### Computed mean nearest-neighbour distance and band gap for crystals that contain strontium

Below are calculated values for 12 crystals that contain strontium. The table gives the mean nearest-neighbour distance and band gap, computed with r2SCAN in VASP 6.6.1.

```
crystal,mean nearest-neighbour distance (Å),band gap (eV)
Sr2ZrHfP4 (P2/m),2.761,0.00
SrP6 (Pm-3m),2.316,0.00
Sr2ZrHfP4 (Cmmm),2.779,0.00
SrMg (P4/mmm),3.631,0.00
Sr2LaTiO6 (Fm-3m),2.191,0.00
SrPb3 (R-3m),3.390,0.00
BaSr2Nb3O9 (P4/mmm),2.190,0.00
Sr2ZrTaO6 (I4/m),2.151,0.00
Sr2TiMoO6 (Fm-3m),2.135,0.00
Ba2SrZr3O9 (P4/mmm),2.259,3.74
Sr3Zr2HfO9 (Cmmm),2.226,3.99
SrBrCl (Cmmm),2.945,5.49
```

Across these crystals, the band gap says little about the mean nearest-neighbour distance.